### Calculated density, lattice parameter c and volume per atom of crystals of space group I4/mmm that contain aluminium

The table below lists the density, lattice parameter c and volume per atom of 6 crystals of space group I4/mmm that contain aluminium, as calculated with PBE+D3(BJ) in CP2K 2026.2. The mean atomic mass listed in the table is not a result of the calculations but follows directly from the chemical formula.

| crystal | mean atomic mass (u) | density (g/cm³) | c (Å) | volume per atom (Å³) |
|---|---|---|---|---|
| Al3Sb | 50.68 | 4.4 | 8.913 | 19.08 |
| Al3Sn | 49.91 | 4.4 | 8.499 | 18.88 |
| BaAl4 | 49.05 | 3.6 | 11.265 | 22.90 |
| Al3In | 48.94 | 4.4 | 8.289 | 18.47 |
| SrAl4 | 39.11 | 3.0 | 11.164 | 21.58 |
| Al3Cu | 36.12 | 4.1 | 7.769 | 14.52 |

The values of lattice parameter c are bounded by those of BaAl4 and Al3Cu, at 11.265 Å and 7.769 Å respectively. The sequence of crystals is the same whether they are arranged by lattice parameter c or by volume per atom.